## Crystals that contain selenium: minimum optical phonon frequency, mean nearest-neighbour distance and maximum zone-centre phonon frequency without LO shift

For 11 crystals that contain selenium, the minimum optical phonon frequency, mean nearest-neighbour distance and maximum zone-centre phonon frequency without LO shift were calculated in CP2K at the PBE+D4 level and are listed in the table.

```
crystal       structure  min. optical phonon at Γ (cm⁻¹)  mean nearest-neighbour distance (Å)  max. phonon at Γ, no LO shift (cm⁻¹)
Al2SeS            P-6m2                               27                                2.383                                488.08
Li2CdSiSe4          I-4                               53                                2.401                                407.62
AlAgSe2           I-42d                               16                                2.461                                360.08
InCuSe2           I-42d                               62                                2.467                                219.92
Al4TeSe2S          P3m1                               23                                2.474                                463.67
Li4SeS             R-3m                              113                                2.486                                423.82
Cd2SeS             P3m1                               30                                2.569                                261.53
InAgSe2           I-42d                               17                                2.627                                205.96
As2Te2Se           R-3m                               58                                2.814                                221.31
Bi2Sb2Te3Se3         Pm                               37                                2.936                                178.46
Sb2Te2Se           R-3m                               51                                3.001                                180.66
```

Across the table the mean nearest-neighbour distance ranges from 2.383 Å for Al2SeS to 3.001 Å for Sb2Te2Se. There is a general tendency for the maximum zone-centre phonon frequency without LO shift to be lower in crystals where the mean nearest-neighbour distance is larger. An exception appears with Al4TeSe2S, whose mean nearest-neighbour distance of 2.474 Å exceeds that of Li2CdSiSe4 (2.401 Å). Its maximum zone-centre phonon frequency without LO shift, 463.67 cm⁻¹, is nevertheless higher than that of Li2CdSiSe4, 407.62 cm⁻¹. Li4SeS and AlAgSe2 also go against the trend: Li4SeS has the larger mean nearest-neighbour distance (2.486 Å against 2.461 Å), yet its maximum zone-centre phonon frequency without LO shift is higher than that of AlAgSe2 (423.82 cm⁻¹ against 360.08 cm⁻¹). InCuSe2 and Al4TeSe2S have nearly the same mean nearest-neighbour distance (2.467 Å and 2.474 Å) but clearly different maximum zone-centre phonon frequencies without LO shift (219.92 cm⁻¹ and 463.67 cm⁻¹). Some of these crystals exist only on paper, and calculations of this kind cannot tell whether they can be made.